Calculated minimum direct gap, density, formation energy and mean nearest-neighbour distance for crystals of four elements

The values below were calculated, not measured. They cover minimum direct gap, density, formation energy and mean nearest-neighbour distance for 8 crystals of four elements and were obtained with LDA in GPAW 26.7.0.

| crystal | structure | minimum direct gap (eV) | density (g/cm³) | formation energy (eV/atom) | mean nearest-neighbour distance (Å) |
|---|---|---|---|---|---|
| SiGeSnO6 | P2 | 2.97 | 3.43 | −2.08 | 1.69 |
| SiSnCO6 | P2 | 2.79 | 3.77 | −1.88 | 1.51 |
| Sr2InSbO6 | P4/mmm | 2.08 | 6.41 | −2.42 | 2.12 |
| Mg2NbAlO6 | Fm-3m | 1.72 | 4.18 | −2.76 | 2.00 |
| SiSnPbO6 | P2 | 1.68 | 4.35 | −1.69 | 1.76 |
| Hf4CoIr3Sb4 | P-43m | 1.23 | 13.09 | −0.89 | 2.63 |
| ZnBeHgS3 | P3m1 | 0.94 | 5.49 | −0.70 | 2.21 |
| ZnInPS | R3m | 0.67 | 4.64 | −0.50 | 2.36 |

Of the crystals listed, Hf4CoIr3Sb4 had the largest mean nearest-neighbour distance, 2.63 Å, and SiSnCO6 the smallest mean nearest-neighbour distance, 1.51 Å. Where the mean nearest-neighbour distance was larger, the density was mostly higher too. Against this tendency, ZnInPS had a larger mean nearest-neighbour distance than Sr2InSbO6 (2.36 Å and 2.12 Å) but a lower density (4.64 g/cm³ and 6.41 g/cm³).